### Values of maximum zone-centre phonon frequency without LO shift and elastic constant C11 for crystals that contain palladium

This table gives calculated maximum zone-centre phonon frequency without LO shift and elastic constant C11 for 13 crystals that contain palladium. The calculations used SevenNet-0 and were run in SevenNet 0.13.0.

```
crystal	max. phonon at Γ, no LO shift (cm⁻¹)	C11 (GPa)
HfPd5 (F-43m)	341	182
FeCo3Ni3Pd (P-4m2)	253	238
La2Ti3PdO10 (I-4m2)	656	278
KInPd (half-Heusler)	147	60
PdRuSn8 (I-4c2)	152	80
Pd3PtSi8 (Pm-3m)	236	159
Co2CuPd (P4mm)	241	248
FePd (NiAs type)	236	153
Co6PdPt (P4/mmm)	198	200
TiPd3Si8 (Pm-3m)	246	110
PdTe (NiAs type)	101	100
Co3Ni3Pd (R3m)	289	335
SrCdCuPd (F-43m)	134	78
```

- Of the crystals listed, Co3Ni3Pd has the highest elastic constant C11, at 335 GPa, and KInPd has the lowest, at 60 GPa.
- Across the table, the elastic constant C11 is usually higher where the maximum zone-centre phonon frequency without LO shift is higher.
- The tendency does not hold for TiPd3Si8 and Co6PdPt: TiPd3Si8 has the higher maximum zone-centre phonon frequency without LO shift of the two, 246 cm⁻¹ against 198 cm⁻¹, but its elastic constant C11, 110 GPa, is lower than that of Co6PdPt, 200 GPa.